Table of density, volume per atom, density of states near the Fermi level and formation energy for crystals that contain sulfur

The data cover 11 crystals that contain sulfur. For each one the table gives the density, volume per atom, density of states near the Fermi level and formation energy. We calculated them with optB88-vdW, using CP2K.

```
crystal	density (g/cm³)	volume per atom (Å³)	DOS within 0.2 eV of the Fermi level (states/eV per atom)	formation energy (eV/atom)
GeBiSbS4 (R3m)	5.307	23.76	0.5	-0.1253
Al3AsSeS2 (Cm)	3.273	21.67	0.4	-0.5005
HfMoS4 (Cm)	5.598	19.91	0.6	-1.2590
NbInS4 (R-3m)	4.486	20.73	0.4	-0.7474
Hf2TeSe2S (P3m1)	7.200	25.93	0.2	-1.4052
AlGaS3 (Imma)	3.441	18.62	0.1	-0.8839
ReWTe3S (P3m1)	8.715	24.93	0.4	-0.0365
NbWSeS3 (P3m1)	6.339	19.73	0.5	-1.0514
CdSnS2 (P4/mmm)	5.224	23.46	0.2	-0.6140
NbGaS4 (R-3m)	4.094	19.66	0.3	-0.6542
TaNbTe2S2 (P3m1)	6.809	24.11	1.1	-0.8072
```

In most cases, the volume per atom is larger where the density is higher. This is a tendency, not a rule. The trend does not hold for NbWSeS3 and Al3AsSeS2. Density: 6.339 g/cm³ for NbWSeS3, 3.273 g/cm³ for Al3AsSeS2. Volume per atom: 19.73 Å³ for NbWSeS3, 21.67 Å³ for Al3AsSeS2. So NbWSeS3 has the higher density, but its volume per atom is smaller. HfMoS4 and CdSnS2 also break the trend. Density: 5.598 g/cm³ for HfMoS4, 5.224 g/cm³ for CdSnS2. Volume per atom: 19.91 Å³ for HfMoS4, 23.46 Å³ for CdSnS2. So HfMoS4 has the higher density but the smaller volume per atom. Density is the mean atomic mass divided by the volume per atom. With mass in u and volume in Å³, multiply by 1.6605 to get g/cm³.